### Calculated density, formation energy and density of states near the Fermi level for crystals of space group P4/mmm

For 13 crystals of space group P4/mmm, density, formation energy and density of states near the Fermi level were calculated with RPBE in SIESTA. The table sums up what came out. Keep in mind that the mean atomic mass is taken from the formula rather than calculated.

\begin{tabular}{lrrrr}
\hline
crystal & density (g/cm³) & mean atomic mass (u) & formation energy (eV/atom) & DOS within 0.2 eV of the Fermi level (states/eV per atom) \\
\hline
IrW & 20.40 & 188.03 & -0.2688 & 0.44 \\
TaRhW2 & 16.39 & 162.88 & 0.0323 & 1.03 \\
RhW & 15.72 & 143.38 & -0.1485 & 0.50 \\
RuW & 15.51 & 142.45 & 0.0631 & 1.02 \\
FeNiPt2 & 14.88 & 126.17 & -0.2111 & 1.12 \\
TaNbC2 & 10.86 & 74.47 & -0.6543 & 0.34 \\
HfNbC2 & 10.16 & 73.85 & -0.8161 & 0.31 \\
Nb4Cu3Ir & 9.98 & 94.31 & -0.0733 & 0.79 \\
Zr2CuPt & 9.89 & 110.27 & -0.5436 & 0.95 \\
Zr4Cu3Ir & 8.64 & 93.47 & -0.3023 & 1.04 \\
NbMoN2 & 8.41 & 54.22 & -0.5439 & 0.65 \\
ZrNbN2 & 7.55 & 53.04 & -1.3792 & 0.45 \\
TiMoN2 & 7.07 & 42.96 & -0.9707 & 0.63 \\
\hline
\end{tabular}

The formation energy is highest for RuW, at 0.0631 eV/atom, and lowest for ZrNbN2, at -1.3792 eV/atom. In most cases a higher mean atomic mass goes along with a higher formation energy. IrW and RuW are a case where it does not hold. IrW has 188.03 u for mean atomic mass and RuW has 142.45 u, yet the formation energy of IrW is lower, at -0.2688 eV/atom against 0.0631 eV/atom. Taking the 3 crystals that contain nitrogen as one group, their mean formation energy is -0.9646 eV/atom, while the rest of the table averages -0.2923 eV/atom.